### The minimum direct gaps of crystals that contain sodium as calculated

The minimum direct gaps shown in the table for 7 crystals that contain sodium are not measured but computed, using vdW-DF2 as implemented in SIESTA. The structures used here were not relaxed with the same method but had been relaxed beforehand with r2SCAN. Unlike the other columns, the mean atomic mass is not computed from the calculations. It is fixed by the formula alone.

| crystal | structure | mean atomic mass (u) | minimum direct gap (eV) |
|---|---|---|---|
| NaNb2AgO6 | R3 | 41.27 | 2.268 |
| NaLiNb2O6 | R3 | 31.17 | 3.302 |
| KNaNb2O6 | R3 | 34.39 | 2.373 |
| NaSbO3 | Pnma | 38.55 | 1.454 |
| NaSbO3 | P4/mbm | 38.55 | 1.522 |
| Na3Y2ScO6 | C2/m | 32.31 | 4.500 |
| NaSbO3 | Cmcm | 38.55 | 0.988 |

The two ends of the table in minimum direct gap are Na3Y2ScO6, with 4.500 eV, and NaSbO3 (Cmcm), with 0.988 eV, the former having the largest minimum direct gap and the latter the smallest minimum direct gap. On the whole, the minimum direct gap and the mean atomic mass move in opposite directions: where the minimum direct gap is larger, the mean atomic mass is mostly lower, with some exceptions. NaNb2AgO6 and NaSbO3 (Pnma) run against this tendency. NaNb2AgO6 has the larger minimum direct gap (2.268 eV against 1.454 eV), while its mean atomic mass of 41.27 u is higher than the 38.55 u of NaSbO3 (Pnma). If we separate out the 3 crystals that contain antimony, their mean minimum direct gap is 1.321 eV, while the others average 3.111 eV.